## Band gap and volume per atom of crystals that contain gallium

The values in this table are band gap and volume per atom for 10 crystals that contain gallium, calculated in the unnamed code at the PBEsol+D3(BJ) level.

| crystal | structure | band gap (eV) | volume per atom (Å³) |
|---|---|---|---|
| ZnAlGaO4 | R3m | 1.986 | 10.167 |
| InGaZnO4 | R3m | 1.233 | 11.491 |
| ScZnGaO4 | R3m | 2.440 | 11.046 |
| AgGaS2 | I-42d | 1.026 | 20.341 |
| AlGaAg2S4 | I-4 | 1.472 | 20.211 |
| ScGaO3 | R32 | 3.993 | 10.466 |
| GaB3P2N2 | Pmm2 | 0.490 | 12.371 |
| GaInO3 | R32 | 1.747 | 11.014 |
| GaN | zinc blende | 1.808 | 11.187 |
| AlGaIn2O6 | R3 | 2.182 | 10.701 |

Crystals with a larger band gap tend to have a smaller volume per atom, though this is a tendency rather than a strict rule. ScZnGaO4 and ZnAlGaO4 are a case where the trend breaks. Although ScZnGaO4 has the larger band gap, at 2.440 eV versus 1.986 eV, its volume per atom is larger, at 11.046 Å³ versus 10.167 Å³. The largest band gap in the table belongs to ScGaO3 (3.993 eV), and the smallest to GaB3P2N2 (0.490 eV).